We ran SevenNet-0 in SevenNet on 18 point defects in crystals that contain germanium. What came out is the distance to the site's neighbours and change in volume per atom you see in the table.

| crystal | crystal structure | defect | mean distance to neighbours (Å) | change in volume (%) |
|---|---|---|---|---|
| Ge3N4 | P6_3/m | S-doped, cell of 28 atoms | 2.26 | 3.365 |
| In2Ge2O7 | C2/m | Bi-doped, cell of 33 atoms | 2.11 | 2.933 |
| Ca4SiGe | P4/mmm | Bi-doped, cell of 24 atoms | 3.29 | 2.140 |
| Pt2SiGe | Pmma | Sn-doped, cell of 32 atoms | 2.70 | 1.886 |
| Ti3Co3SiGe2 | P-62m | 16.7% Ru | 2.69 | 1.710 |
| In2SiGeO7 | Cm | H-doped, cell of 33 atoms | 1.91 | 1.369 |
| Si3GeO8 | C2/m | F-doped, cell of 36 atoms | 1.97 | 1.166 |
| SiGe5Sn2 | R3m | 12.5% Bi | 2.77 | 1.024 |
| GePb | zinc blende | As-doped, cell of 32 atoms | 2.81 | 0.484 |
| SiGeSn2C4 | P-4m2 | In-doped, cell of 32 atoms | 2.21 | 0.471 |
| Si5Ge | I-4m2 | As-doped, cell of 30 atoms | 2.47 | 0.411 |
| Ge | diamond | 3.12% As | 2.53 | 0.383 |
| Fe2CoGe | F-43m | Ni-doped, cell of 32 atoms | 2.48 | 0.187 |
| SiGeSn | Pmm2 | 12.5% In | 2.74 | -0.110 |
| ZrHfTiGeO8 | I-4 | Nb-doped, cell of 48 atoms | 2.16 | -0.237 |
| GeSn4 | C2/m | As-doped, cell of 30 atoms | 2.75 | -0.709 |
| Li4SiGeS6 | Cm | Zn-doped, cell of 36 atoms | 2.40 | -0.813 |
| SiGeSn2 | Pmm2 | 25% As, +0.5% biaxial strain in the (001) plane | 2.62 | -3.193 |

The change in volume per atom runs from -3.193 % for SiGeSn2 with 25% As up to 3.365 % for S-doped Ge3N4. The distance to the site's neighbours doesn't tell you much about the change in volume per atom here. They aren't related in any clear way. There are 5 crystals here that contain tin. On average their change in volume per atom is -0.503 %, against 1.153 % for the remaining ones.